Computed lattice parameter a and band gap for a set of crystals of space group P3m1 that contain sulfur

The lattice parameter a and band gap in this table belong to 18 crystals of space group P3m1 that contain sulfur and result from calculations with vdW-DF-C09 in SIESTA 5.4.2. The column with the mean atomic mass follows from the formula and does not depend on the calculations.

```
crystal,mean atomic mass (u),a (Å),band gap (eV)
PtSnSeS3,81,3.66,0.4
MgZn2SeS2,50,3.96,1.8
Hf3TiSe5S3,90,3.64,0.0
Mo2SeS3,61,3.19,0.7
ZrHf3Se5S3,93,3.69,0.2
Re2TeS3,99,3.23,0.0
Hf3SnSe5S3,95,3.71,0.5
In4Te2SeS,103,4.17,0.2
Hg2SeS,128,4.29,0.0
CdHgTeS,118,4.39,0.0
W2TeS3,99,3.25,0.4
TaWTe3S,130,3.48,0.0
VWTe2S2,92,3.36,0.0
Cd4TeS3,84,4.25,0.0
ReSnSe2S2,88,3.50,0.0
Mo2TeSe2S,85,3.32,0.6
Sn2SeS3,69,3.71,0.0
Nb2TeSe2S,84,3.46,0.0
```

This set of crystals shows no clear link between band gap and lattice parameter a. Split the table into the 3 crystals that contain tungsten and the rest. The mean lattice parameter a is 3.36 Å in the first group and 3.74 Å in the second. The lattice parameter a ranges from 3.19 Å for Mo2SeS3 up to 4.39 Å for CdHgTeS.